The table that follows reports the density of states near the Fermi level, change in volume per atom and distance to the site's neighbours of 6 iodine-doped crystals that contain tellurium, each calculated with r2SCAN in VASP 6.6.1.

```
crystal	crystal structure	defect	DOS within 0.4 eV of the Fermi level (states/eV per atom)	change in volume (%)	mean distance to neighbours (Å)
RhTe2	Pa-3	I-doped, cell of 24 atoms	0.595	0.823	2.8809
GaIn2Te3	P-3m1	I-doped, cell of 24 atoms	0.404	2.414	3.2747
PdTeSe	P3m1	I-doped, cell of 27 atoms	0.421	3.719	2.7717
LaTe	rock salt	I-doped, cell of 32 atoms	0.688	0.062	3.3129
ReMoTe2S2	Imm2	I-doped, cell of 24 atoms	0.380	1.790	2.6321
InTe	rock salt	I-doped, cell of 32 atoms	0.450	1.695	3.2523
```

There is a broad tendency for the change in volume per atom to be smaller in crystals whose density of states near the Fermi level is higher. Compare I-doped PdTeSe with I-doped ReMoTe2S2. The density of states near the Fermi level is higher for I-doped PdTeSe (0.421 states/eV per atom against 0.380 states/eV per atom), but the change in volume per atom of I-doped PdTeSe is larger (3.719 % against 1.790 %). The density of states near the Fermi level ranges from 0.380 states/eV per atom for I-doped ReMoTe2S2 up to 0.688 states/eV per atom for I-doped LaTe.